Computed elastic constant C33 and density of crystals of space group P6_3/mmc

We report the elastic constant C33 and density of 16 crystals of space group P6_3/mmc. Each value was calculated with PBEsol, as implemented in the unnamed plane-wave code.

```
crystal    C33 (GPa)  density (g/cm³)
LiLaSi            84            4.298
LiNbF3           138            2.998
MgHfSi           191            7.373
V4SiC3           426            5.617
Nb2Al3Pt         339            8.300
Ti3Al3C5         359            4.090
MnPtGe           204           12.362
TaMoN2           832           12.375
LiNbBr3           54            3.526
NbMoN2           809            8.808
TaB2             665           11.642
LiNbCl3           71            2.502
Zr2RuSi          209            7.053
TiAlMo2C2        387            6.774
InCuO2           338            6.404
TiRe2            415           14.627
```

TaMoN2 has the highest elastic constant C33 in the table, and LiNbBr3 has the lowest elastic constant C33. The density mostly increases together with the elastic constant C33. Compared with MnPtGe, V4SiC3 has a higher elastic constant C33 (426 GPa against 204 GPa) but a lower density (5.617 g/cm³ against 12.362 g/cm³), contrary to the trend.